**Calculated change in volume per atom and distance to the site's neighbours of point defects in crystals that contain molybdenum**

Below are the change in volume per atom and distance to the site's neighbours of 17 point defects in crystals that contain molybdenum. They were calculated, not measured. The method was PBE+D3(BJ), and the program was GPAW 26.7.0.

| crystal | crystal structure | defect | change in volume (%) | mean distance to neighbours (Å) |
|---|---|---|---|---|
| WMoSe2S2 | P3m1 | P-doped, cell of 24 atoms | −1.428 | 2.42 |
| VMoS4 | P-6m2 | P-doped, cell of 24 atoms | −1.124 | 2.42 |
| WMoTeS3 | P3m1 | Fe-doped, cell of 24 atoms | −0.831 | 2.49 |
| NbMoTe2Se2 | P-6m2 | 25% V | −0.717 | 2.54 |
| WMo2Se6 | Cm | S-doped, cell of 27 atoms | −0.632 | 2.41 |
| VWMo2S8 | Pmm2 | 6.25% As | −0.360 | 2.55 |
| WMoSeS3 | P3m1 | 8.33% Cl | −0.162 | 2.52 |
| TaMoSe3S | P3m1 | P-doped, cell of 24 atoms | −0.086 | 2.45 |
| Mo3SeS5 | Cm | 6.67% Cl | −0.059 | 2.49 |
| Mo4Se5S3 | P3m1 | Sb-doped, cell of 36 atoms | 0.742 | 2.73 |
| W3MoS8 | P-6m2 | 16.7% Ta | 0.853 | 2.44 |
| NbMoSeS3 | P3m1 | 16.7% Cl | 0.864 | 2.55 |
| MoTeS | P-3m1 | 25% I, −0.8% biaxial strain in the (0001) plane | 1.169 | 2.85 |
| W3MoSe6S2 | P3m1 | I-doped, cell of 36 atoms | 2.059 | 2.78 |
| MoSe2 | P6_3/mmc | Bi-doped, −3% biaxial strain in the (0001) plane, cell of 24 atoms | 2.368 | 2.77 |
| MoSeS | Cm | 25% Br | 2.541 | 2.66 |
| Mo2TeSe2S | P3m1 | I-doped, cell of 24 atoms | 3.011 | 2.74 |

The distance to the site's neighbours and the change in volume per atom tend to rise together. This holds for most, though not necessarily all, entries. NbMoTe2Se2 with 25% V does not fit this pattern when set beside W3MoS8 with 16.7% Ta. Its distance to the site's neighbours is larger, 2.54 Å against 2.44 Å. Its change in volume per atom is smaller, −0.717 % against 0.853 %.